We calculated the density and mean nearest-neighbour distance of 13 crystals of space group Amm2 with PBE, using CP2K. The results are collected in the table. Unlike the other columns, the mean atomic mass is taken from the formula, not from the calculations.

```json
[
  {"crystal": "SrTiO3", "density (g/cm³)": 4.9, "mean nearest-neighbour distance (Å)": 2.061, "mean atomic mass (u)": 37},
  {"crystal": "Ba2CaTi3O9", "density (g/cm³)": 5.1, "mean nearest-neighbour distance (Å)": 2.044, "mean atomic mass (u)": 40},
  {"crystal": "Sc2TaNbN4O2", "density (g/cm³)": 4.6, "mean nearest-neighbour distance (Å)": 1.950, "mean atomic mass (u)": 45},
  {"crystal": "Sr2ZrPbO6", "density (g/cm³)": 6.1, "mean nearest-neighbour distance (Å)": 2.199, "mean atomic mass (u)": 57},
  {"crystal": "Si3Ge4Sn", "density (g/cm³)": 4.3, "mean nearest-neighbour distance (Å)": 2.456, "mean atomic mass (u)": 62},
  {"crystal": "Ni5PtSi3", "density (g/cm³)": 8.8, "mean nearest-neighbour distance (Å)": 2.301, "mean atomic mass (u)": 64},
  {"crystal": "CaHf2PbO6", "density (g/cm³)": 8.4, "mean nearest-neighbour distance (Å)": 2.142, "mean atomic mass (u)": 70},
  {"crystal": "Ta2Nb3C5", "density (g/cm³)": 10.1, "mean nearest-neighbour distance (Å)": 2.263, "mean atomic mass (u)": 70},
  {"crystal": "Zr2HfTiPb4O12", "density (g/cm³)": 8.2, "mean nearest-neighbour distance (Å)": 2.082, "mean atomic mass (u)": 71},
  {"crystal": "TaNbN2", "density (g/cm³)": 11.4, "mean nearest-neighbour distance (Å)": 2.227, "mean atomic mass (u)": 75},
  {"crystal": "W2Mo2Si5Ge3", "density (g/cm³)": 8.9, "mean nearest-neighbour distance (Å)": 2.627, "mean atomic mass (u)": 76},
  {"crystal": "WMoSi2Ge2", "density (g/cm³)": 9.2, "mean nearest-neighbour distance (Å)": 2.649, "mean atomic mass (u)": 80},
  {"crystal": "Ta3W3B2P2", "density (g/cm³)": 14.6, "mean nearest-neighbour distance (Å)": 2.331, "mean atomic mass (u)": 118}
]
```

The mean nearest-neighbour distance ranges from 1.950 Å for Sc2TaNbN4O2 to 2.649 Å for WMoSi2Ge2. There is a tendency for the mean nearest-neighbour distance to be larger when the mean atomic mass is higher. Compare Zr2HfTiPb4O12 with Si3Ge4Sn. The mean atomic mass of Zr2HfTiPb4O12 is higher (71 u against 62 u), while its mean nearest-neighbour distance is smaller (2.082 Å against 2.456 Å), contrary to the tendency.

Keep in mind that PBE tends to give slightly larger volumes than measured. The densities are therefore slightly too low.